**Crystals that contain thallium, band gaps**

The table gives band gaps for 10 crystals that contain thallium, calculated with PBE in SIESTA. Relaxation of the structures was done earlier, with PBEsol. Mean atomic mass needs no calculation and is derived from the formula. PBE usually gives band gaps below the measured values.

| crystal | structure | band gap (eV) | mean atomic mass (u) |
|---|---|---|---|
| Li3TlSe2 | Cmme | 0.153 | 63.86 |
| AlTlAsP | P3m1 | 0.286 | 84.31 |
| InTlS2 | R-3m | 0.428 | 95.83 |
| TlNi2Se2 | I4/mmm | 0.000 | 95.94 |
| TlCo2Se2 | I4/mmm | 0.000 | 96.04 |
| TlCu2Se2 | I4/mmm | 0.000 | 97.88 |
| YTlBr4 | Cmmm | 2.772 | 102.15 |
| TlBiS2 | R-3m | 0.313 | 119.37 |
| TlAu3IN | P3m1 | 0.371 | 156.03 |
| Tl2Au | I4/mcm | 0.000 | 201.91 |

The table shows no clear tendency connecting band gap with mean atomic mass.